Values of defect formation energy and maximum gap near the Fermi level in point defects in crystals that contain gallium

Here are 16 point defects in crystals that contain gallium with their defect formation energy and maximum gap near the Fermi level. The values were calculated with PBE, using VASP.

\begin{tabular}{lrrrr}
\hline
crystal & crystal structure & defect & defect formation energy (eV) & max. gap near the Fermi level (eV) \\
\hline
Al3Ga2InN6 & Cm & In-on-Ga antisite (site 2 of 2), cell of 36 atoms & 1.3 & 1.95 \\
Al2GaBN4 & Fmm2 & B-on-Ga antisite, cell of 32 atoms & -0.5 & 2.28 \\
LiGaSe2 & R3m & Se vacancy (next to 1 Ga and 3 Li), cell of 27 atoms & 1.1 & 0.71 \\
GaInAsP & C222 & In-on-Ga antisite, −2.4\% biaxial strain in the (110) plane, cell of 32 atoms & 0.4 & 0.29 \\
AlGa2InO6 & Cm & O vacancy (next to 1 Ga), cell of 29 atoms & 3.6 & 2.16 \\
AlGa3P4 & P-4m2 & Al vacancy, cell of 31 atoms & 4.6 & 1.28 \\
ScGaO3 & Cm & O vacancy (next to 1 Ga and 2 Sc), cell of 29 atoms & 5.2 & 1.77 \\
AlGaCu2O4 & P-3m1 & Ga vacancy, cell of 31 atoms & 6.4 & 1.36 \\
Al2GaInN4 & P-42m & Ga vacancy, cell of 31 atoms & 6.6 & 1.16 \\
AlGa2As3 & P3m1 & Al vacancy, cell of 53 atoms & 3.6 & 0.34 \\
GaAlAs2 & P-4m2 & As interstitial, cell of 33 atoms & 3.4 & 0.56 \\
GaAlP2 & P3m1 & Ga vacancy, cell of 35 atoms & 4.4 & 1.25 \\
GaP & wurtzite & P-on-Ga antisite, cell of 36 atoms & 3.5 & 0.29 \\
Al2GaN3 & Cm & H interstitial, cell of 25 atoms & 3.4 & 2.42 \\
AlGa5As6 & R3 & Ga-on-Al antisite, cell of 48 atoms & 0.3 & 0.35 \\
GaBiO3 & R3c & O vacancy, cell of 29 atoms & 3.8 & 1.76 \\
\hline
\end{tabular}

Averaged over the 4 crystals that contain arsenic, the maximum gap near the Fermi level is 0.39 eV. For the remaining crystals the mean is 1.53 eV. The maximum gap near the Fermi level does not follow the defect formation energy in any obvious way in this set.